This section collects the band gap and ionisation energy of 6 films with (100) faces. Every value was obtained from r2SCAN calculations carried out in VASP.

| crystal | crystal structure | film | band gap (eV) | ionisation energy (eV) |
|---|---|---|---|---|
| KHF2(100) | I4/mcm | 10.9 Å | 7.82 | 8.68 |
| TiO2(100) | rutile | 6.9 Å | 2.54 | 8.13 |
| GaInAg2Se4(100) | I-4 | 15.0 Å | 0.66 | 5.88 |
| Sr2HfSnO6(100) | I4/m | 5.7 Å | 3.53 | 5.63 |
| Ga2In3As5(100) | Imm2 | 4.2 Å | 1.85 | 5.42 |
| SiGe(100) | Iba2 | 10.2 Å, H-capped | 0.43 | 4.30 |

Among all entries, the largest band gap is found for KHF2(100) and the smallest band gap for SiGe(100), with values of 7.82 eV and 0.43 eV respectively. Sorting the crystals by band gap reveals a general tendency for the ionisation energy to be higher where the band gap is larger. Comparing Sr2HfSnO6(100) with TiO2(100) shows a departure from the tendency: Sr2HfSnO6(100) has the larger band gap (3.53 eV versus 2.54 eV) but the lower ionisation energy (5.63 eV versus 8.13 eV).